For 16 films with (11-20) faces I computed the ionisation energy and minimum direct gap with PBE. The calculations were carried out in VASP, and the table summarizes the results.

| crystal | crystal structure | film | ionisation energy (eV) | minimum direct gap (eV) |
|---|---|---|---|---|
| MgScGaO4(11-20) | R3m | 8.3 Å | 5.8 | 3.08 |
| ScGaO3(11-20) | R-3 | 5.2 Å | 6.5 | 2.89 |
| SiGe(11-20) | P-3m1 | 4.0 Å, H-capped | 5.5 | 2.86 |
| AlGaPN(11-20) | P3m1 | 3.5 Å | 5.5 | 2.41 |
| Pb2SeS(11-20) | P3m1 | 7.6 Å | 4.7 | 1.75 |
| ZnCdSe2(11-20) | R3m | 6.3 Å | 5.7 | 1.63 |
| In5As4P(11-20) | R3m | 4.3 Å | 5.2 | 1.59 |
| Ga4SbAsP2(11-20) | R3m | 8.1 Å | 5.0 | 1.26 |
| Si5Ge(11-20) | P3m1 | 7.8 Å, H-capped | 4.7 | 1.24 |
| AlIn2As3(11-20) | P3m1 | 6.4 Å | 5.1 | 0.77 |
| Ga2InSbAs2(11-20) | P3m1 | 10.7 Å | 4.8 | 0.66 |
| In3AsPN(11-20) | P3m1 | 8.1 Å | 5.0 | 0.62 |
| AlInAs2(11-20) | R3m | 6.3 Å | 5.2 | 0.62 |
| AlIn2SbAs2(11-20) | P3m1 | 6.6 Å | 5.0 | 0.58 |
| Mg3SeO2(11-20) | P-3m1 | 5.0 Å | 4.3 | 0.18 |
| ScAl2InN4(11-20) | R-3m | 6.2 Å | 4.5 | 0.18 |

I find the highest ionisation energy for ScGaO3(11-20) (6.5 eV) and the lowest ionisation energy for Mg3SeO2(11-20) (4.3 eV). On the whole, the ionisation energy rises with the minimum direct gap: where the minimum direct gap is larger, the ionisation energy is mostly higher too. An exception is Pb2SeS(11-20): its minimum direct gap of 1.75 eV is larger than that of AlInAs2(11-20) (0.62 eV), but its ionisation energy is lower, 4.7 eV compared with 5.2 eV.